We calculated the shear modulus, transverse speed of sound and density of 8 crystals of space group I422 with PBEsol, using VASP, and collected the results in this table.

```
crystal     shear modulus (GPa)  transverse speed of sound (km/s)  density (g/cm³)
InTlAg2I4                     9                               1.2             6.85
NaGa2TlTe4                   16                               1.6             6.39
NaAgAu2F8                    16                               1.6             6.58
Al2PbTe4                     16                               1.7             5.91
KNaAl2Te4                    14                               1.8             4.39
BaAl2Te4                     16                               1.8             4.90
SrAl2Te4                     17                               1.9             4.83
Ta4NiPt                      99                               2.4            16.62
```

At 2.4 km/s, the transverse speed of sound of Ta4NiPt is the highest transverse speed of sound here. The lowest transverse speed of sound is that of InTlAg2I4, at 1.2 km/s. The transverse speed of sound and the shear modulus mostly move together, so a higher transverse speed of sound usually means a higher shear modulus. Not every pair fits. The transverse speed of sound of KNaAl2Te4 is higher than that of NaGa2TlTe4 (1.8 km/s against 1.6 km/s), and still the shear modulus of KNaAl2Te4 is lower (14 GPa against 16 GPa).